The following table covers 7 crystals that contain mercury. It shows their calculated densities, obtained with r2SCAN in the unnamed code. One column needs no calculation at all. The mean atomic mass comes straight from the chemical formula.

```
crystal     structure  mean atomic mass (u)  density (g/cm³)
HgS3           P4/mmm                    74              6.7
HgS2           rutile                    88              5.2
Ag2HgSiSe4        I-4                    95              6.1
CaHg2Ge2       I4/mmm                   117              8.2
YHg         CsCl type                   145              9.5
HgTe        rock salt                   164              9.6
Hg8H             R-3m                   178             12.2
```

The highest density in this set belongs to Hg8H, and the lowest density belongs to HgS2. Their values are 12.2 g/cm³ and 5.2 g/cm³. Most crystals with a higher mean atomic mass also have a higher density. This is a tendency, not a strict rule. HgS2 and HgS3 go against this tendency. HgS2 has the higher mean atomic mass of the two (88 u and 74 u), but its density of 5.2 g/cm³ is lower than that of HgS3, which is 6.7 g/cm³. Although HgS2 has the heavier atoms, it is the less dense crystal. This follows from the volume per atom, which is 28.2 Å³ for HgS2 but only 18.4 Å³ for HgS3. Dividing mass by volume, the extra room gives HgS2 the lower density.